Comparing surface energy and band gap among films with (001) faces that contain oxygen

For 12 films with (001) faces that contain oxygen, we collect here the surface energy and band gap as calculated with PBEsol using GPAW.

```
crystal,crystal structure,film,surface energy (J/m²),band gap (eV)
WO2(001),rutile,4.0 Å,2.0,0.0
HfTiO4(001),P2/c,10.1 Å,1.2,2.2
ZnO(001),rock salt,12.8 Å,0.8,0.8
RuO2(001),Pa-3,7.2 Å,1.8,0.0
BaO2(001),I4/mmm,16.9 Å,0.3,2.1
SnO2(001),Pa-3,7.7 Å,1.7,0.8
LaBiO4(001),C2/c,6.2 Å,1.0,0.9
HfO2(001),I4_1/amd,5.2 Å,1.4,3.9
GeO2(001),I4_1/amd,4.6 Å,1.9,0.0
TiO2(001),Pnma,13.5 Å,0.8,2.7
Na4IrO4(001),I4/m,4.7 Å,0.5,0.0
SiO2(001),rutile,8.0 Å,2.7,2.6
```

The surface energy spans from 0.3 J/m² for BaO2(001) up to 2.7 J/m² for SiO2(001). Within this table, the surface energy and the band gap show no clear relation to each other.